## Antimony-doped crystals that contain oxygen: maximum gap near the Fermi level and change in volume per atom

The table lists the maximum gap near the Fermi level and change in volume per atom of 12 antimony-doped crystals that contain oxygen, calculated with PBE in the unnamed plane-wave code.

```
crystal    crystal structure                      defect  max. gap near the Fermi level (eV)  change in volume (%)
Na2CoSnO4               C2/m  Sb-doped, cell of 32 atoms                                0.25                   4.7
In2Ge2O7               Fd-3m  Sb-doped, cell of 44 atoms                                0.82                   3.2
Si3Se2O4                  C2  Sb-doped, cell of 27 atoms                                0.83                   2.4
WSiO4                  I-4m2  Sb-doped, cell of 24 atoms                                0.90                  15.7
ZnSnO3                  C2/m  Sb-doped, cell of 30 atoms                                1.49                   3.6
HfZn2SnO6                 R3  Sb-doped, cell of 40 atoms                                1.88                   0.9
TiSiO4                    P2  Sb-doped, cell of 36 atoms                                2.00                  -0.7
Ca2SnO4                 Pbam  Sb-doped, cell of 28 atoms                                2.16                   1.1
Mg2HfSiO6                 R3  Sb-doped, cell of 40 atoms                                2.18                   0.6
Ti4Bi2O11               C2/m  Sb-doped, cell of 34 atoms                                2.20                   0.5
TiO2                    Pbca  Sb-doped, cell of 48 atoms                                2.36                   1.2
ScTaPb2O6               Amm2  Sb-doped, cell of 30 atoms                                2.47                  -0.5
```

The change in volume per atom mostly falls as the maximum gap near the Fermi level rises, being smaller in crystals whose maximum gap near the Fermi level is larger. Against this, Sb-doped TiO2 has a larger maximum gap near the Fermi level than Sb-doped TiSiO4 (2.36 eV against 2.00 eV) but a larger change in volume per atom (1.2 % against -0.7 %).